Below are 9 crystals of space group Cm that contain selenium. Their formation energy, mean nearest-neighbour distance and density were computed at the r2SCAN level with VASP. The mean atomic masses require no calculation. They are taken from the formulas.

| crystal | formation energy (eV/atom) | mean nearest-neighbour distance (Å) | mean atomic mass (u) | density (g/cm³) |
|---|---|---|---|---|
| GeSnSb2Te4Se | -0.110 | 2.819 | 113.8 | 5.8 |
| Ge4SnTe4Se | -0.095 | 2.770 | 99.9 | 5.9 |
| Hg7Te5Se2 | -0.201 | 2.763 | 157.1 | 7.7 |
| ZnCdHg3Te4Se | -0.356 | 2.703 | 136.9 | 6.9 |
| ZnCdHg4Te3Se3 | -0.345 | 2.670 | 133.3 | 7.1 |
| MgCd5SeS5 | -0.925 | 2.525 | 68.8 | 4.5 |
| Mg5Se2S3 | -1.575 | 2.473 | 37.6 | 2.6 |
| ZnCd3Se2S2 | -0.793 | 2.472 | 78.1 | 5.1 |
| Zn3CdTeSeS2 | -0.748 | 2.427 | 72.4 | 5.0 |

- For Ge4SnTe4Se the formation energy is -0.095 eV/atom, the highest value in the table. For Mg5Se2S3 it is -1.575 eV/atom, the lowest value.
- Compare any two crystals in the table. In most cases, the one with the higher formation energy also has the larger mean nearest-neighbour distance.
- An exception to the trend: Zn3CdTeSeS2 has a higher formation energy than MgCd5SeS5 (-0.748 eV/atom against -0.925 eV/atom), but a smaller mean nearest-neighbour distance (2.427 Å against 2.525 Å).
- We now average the formation energy over two groups. For the 4 crystals that contain sulfur, the mean is -1.010 eV/atom. For all others it is -0.221 eV/atom.